For 11 crystals of four elements, we calculate the longitudinal speed of sound, bulk modulus and Poisson's ratio with PBEsol, running the calculations in GPAW, and collect the results in the table below.

```
crystal	structure	longitudinal speed of sound (km/s)	bulk modulus (GPa)	Poisson's ratio
AlInB2O6	R-3	8.298	190.94	0.278
LuYP2O8	I-4m2	6.718	152.32	0.307
Al2CuAuSe4	I-4	4.176	71.31	0.360
KMnCuS2	I-4m2	4.174	39.64	0.293
CsMg4As2P	P4/mmm	4.159	29.79	0.218
LiGaSeS	Cm	4.112	39.86	0.322
Mg2InAgSe4	I-42m	3.898	50.55	0.372
Cd2HgSeS2	P3m1	3.621	58.12	0.374
Cs2Mg2SbP	P4mm	3.192	21.03	0.203
CsRbSnF6	P3m1	2.921	24.03	0.295
Cs2AlGaS4	C2	2.854	16.51	0.286
```

No crystal here has a longitudinal speed of sound above that of AlInB2O6, 8.298 km/s, and none falls below that of Cs2AlGaS4, 2.854 km/s. Where the longitudinal speed of sound is higher, the bulk modulus tends to be higher too.

The trend does not hold for KMnCuS2 and Cd2HgSeS2. The longitudinal speed of sound of KMnCuS2 (4.174 km/s) exceeds that of Cd2HgSeS2 (3.621 km/s), while the bulk modulus of KMnCuS2 (39.64 GPa) is lower than the 58.12 GPa of Cd2HgSeS2. Among the crystals, 4 contain caesium. Their mean longitudinal speed of sound is 3.281 km/s, against 5.000 km/s for all the others.